This table covers 11 crystals of space group Pmmm. For each crystal it gives the volume per atom, density of states near the Fermi level and formation energy. The values come from calculations with PBEsol, run in VASP.

| crystal | volume per atom (Å³) | DOS within 0.2 eV of the Fermi level (states/eV per atom) | formation energy (eV/atom) |
|---|---|---|---|
| CoNiCu2 | 10.867 | 1.20 | 0.1306 |
| AlIn3P4 | 19.845 | 0.32 | 0.0988 |
| FeCoAuPd | 13.507 | 0.86 | 0.0728 |
| ErScC4 | 9.680 | 0.95 | -0.0455 |
| Sr2Tl2PN | 27.201 | 0.50 | -0.1238 |
| InNiCuPd | 13.912 | 0.31 | -0.2287 |
| Cd3SnTe2Se2 | 25.641 | 0.17 | -0.3529 |
| MgTiB4 | 8.835 | 0.31 | -0.5658 |
| Mg2Cd2TeS3 | 20.834 | 0.09 | -0.8137 |
| HfTi3C2N2 | 10.223 | 0.28 | -1.4495 |
| Ba2CaFeO4 | 16.774 | 0.27 | -2.1939 |

Where the density of states near the Fermi level is higher, the formation energy is usually higher too. ErScC4 and AlIn3P4 form an exception. ErScC4 has the higher density of states near the Fermi level of the two, with 0.95 states/eV per atom against 0.32 states/eV per atom. Its formation energy, however, is lower, with -0.0455 eV/atom against 0.0988 eV/atom. The highest density of states near the Fermi level belongs to CoNiCu2. The lowest density of states near the Fermi level belongs to Mg2Cd2TeS3.